Using SevenNet at the SevenNet-l3i5+D3(BJ) level, we calculated the formation energy, lattice parameter a and density of 9 crystals of space group R32. The results are tabulated below. The calculations do not produce the mean atomic mass, which is determined by the formula of each crystal.

| crystal | formation energy (eV/atom) | mean atomic mass (u) | a (Å) | density (g/cm³) |
|---|---|---|---|---|
| NdLu2YO6 | -3.541 | 67.91 | 5.858 | 8.0 |
| Lu2YAlO6 | -3.307 | 56.18 | 5.578 | 7.1 |
| LaLuAl2O6 | -3.403 | 46.38 | 5.304 | 7.4 |
| ZrAl2PbO6 | -2.607 | 44.84 | 5.301 | 7.1 |
| SrAl2SnO6 | -2.552 | 35.63 | 5.273 | 5.6 |
| LaScAl2O6 | -3.302 | 33.38 | 5.263 | 5.4 |
| Sr2SiCO6 | -2.521 | 31.13 | 5.472 | 3.4 |
| Ca2SiCO6 | -2.540 | 21.62 | 5.239 | 2.7 |
| Mg2SiCO6 | -2.304 | 18.47 | 4.844 | 3.0 |

Crystals with a higher formation energy generally have a lower mean atomic mass, although the trend is not without exceptions. Compare Lu2YAlO6 with LaLuAl2O6: the former has the higher formation energy, at -3.307 eV/atom against -3.403 eV/atom, but its mean atomic mass of 56.18 u is higher than the 46.38 u of LaLuAl2O6. The 3 crystals that contain lutetium have a mean formation energy of -3.417 eV/atom, compared with -2.638 eV/atom for the rest.